# Crystals of space group P-6m2, with calculated density and mean nearest-neighbour distance

Calculations with PET-MAD-S 1.6 in UPET 0.3.1 gave the density and mean nearest-neighbour distance of the 8 crystals of space group P-6m2 listed here. The column of mean atomic masses was obtained from the formulas, not from the calculations.

```
crystal,density (g/cm³),mean atomic mass (u),mean nearest-neighbour distance (Å)
Cs4SnPI3,3.43,118.0,3.47
In2SbAs,6.87,106.6,2.91
HfTa2SnS4,8.11,98.4,2.52
La2Ru6SiGe3,9.02,94.2,2.60
KZnSb,4.01,75.4,2.98
TaV2MoP4,7.37,62.8,2.42
Ti7Nb2,5.51,57.9,2.72
HfAlN2F,7.42,50.5,1.92
```

Of the crystals listed, La2Ru6SiGe3 had the highest density, 9.02 g/cm³, and Cs4SnPI3 had the lowest density, 3.43 g/cm³. Crystals with a higher density tended to have a smaller mean nearest-neighbour distance. Compared with TaV2MoP4, La2Ru6SiGe3 had a higher density, 9.02 g/cm³ against 7.37 g/cm³, but a larger mean nearest-neighbour distance, 2.60 Å against 2.42 Å, contrary to the tendency.